Calculated distance to the site's neighbours, maximum gap near the Fermi level and change in volume per atom of indium-doped crystals

This table lists the distance to the site's neighbours, maximum gap near the Fermi level and change in volume per atom of 13 indium-doped crystals, calculated with PBEsol in VASP.

| crystal | crystal structure | defect | mean distance to neighbours (Å) | max. gap near the Fermi level (eV) | change in volume (%) |
|---|---|---|---|---|---|
| RbSn2P3O12 | R-3 | In-doped, cell of 36 atoms | 2.1305 | 3.5 | 2.10 |
| AlGaB2N4 | Cm | In-doped, cell of 32 atoms | 2.0142 | 3.2 | 2.58 |
| CaPbF4 | R-3m | In-doped, −1% biaxial strain in the (0001) plane, cell of 24 atoms | 2.4345 | 2.6 | -1.15 |
| MgZnO2 | R-3m | In-doped, cell of 28 atoms | 2.2163 | 1.9 | 4.61 |
| GeSnS4 | I-4 | In-doped, cell of 30 atoms | 2.4634 | 1.8 | -0.82 |
| Si7SnC8 | Cm | In-doped, cell of 32 atoms | 2.1407 | 1.7 | 2.85 |
| MgZn2CdS4 | P3m1 | In-doped, cell of 32 atoms | 2.5455 | 1.6 | 1.14 |
| GeSnO4 | P-42_1m | In-doped, cell of 24 atoms | 2.1192 | 1.1 | 1.29 |
| Al2Ga3As2P3 | R3m | In-doped, cell of 30 atoms | 2.5695 | 1.0 | 1.55 |
| ZnSe | P6_3mc | In-doped, cell of 36 atoms | 2.6807 | 1.0 | 2.48 |
| SiSnC2 | P3m1 | In-doped, cell of 48 atoms | 2.1610 | 0.8 | -0.11 |
| Li4Zn4As3P | P-43m | In-doped, cell of 24 atoms | 2.6609 | 0.6 | 4.57 |
| Cd4TeSe3 | P3m1 | In-doped, cell of 32 atoms | 2.7738 | 0.2 | 1.07 |

In-doped RbSn2P3O12 comes out on top for maximum gap near the Fermi level with 3.5 eV, while In-doped Cd4TeSe3 sits at the bottom with 0.2 eV. The distance to the site's neighbours and the maximum gap near the Fermi level mostly move in opposite directions, so a larger distance to the site's neighbours usually means a smaller maximum gap near the Fermi level. In-doped CaPbF4 doesn't follow this tendency: its distance to the site's neighbours is larger than that of In-doped GeSnO4 (2.4345 Å against 2.1192 Å), yet its maximum gap near the Fermi level is larger (2.6 eV against 1.1 eV). The distance to the site's neighbours hardly tells In-doped RbSn2P3O12 and In-doped GeSnO4 apart (2.1305 Å against 2.1192 Å). The maximum gap near the Fermi level does, with 3.5 eV against 1.1 eV.